The table lists the band gaps of 8 crystals of space group P3m1 that contain oxygen, which I calculated with SCAN in VASP 6.6.1. Before these calculations, the structures were relaxed with PBEsol. Unlike the other columns, the mean atomic mass follows directly from the formula.

\begin{tabular}{lrr}
\hline
crystal & band gap (eV) & mean atomic mass (u) \\
\hline
Ti3SnO8 & 3.982 & 32.5 \\
MgZn3O4 & 1.595 & 35.6 \\
MgZn5O6 & 1.428 & 37.3 \\
SrGeCO & 1.140 & 47.1 \\
MgZnCd2O4 & 0.429 & 47.3 \\
ZnCoSO & 0.275 & 43.1 \\
BaSnCO & 0.176 & 71.0 \\
ZnCdO2 & 0.145 & 52.4 \\
\hline
\end{tabular}

In general, where the band gap is larger, the mean atomic mass tends to be lower. An exception to this tendency: SrGeCO has a band gap of 1.140 eV, above the 0.275 eV of ZnCoSO, but its mean atomic mass (47.1 u) is higher than that of ZnCoSO (43.1 u). Of all entries, Ti3SnO8 shows the largest band gap, at 3.982 eV, while the smallest band gap belongs to ZnCdO2, at 0.145 eV.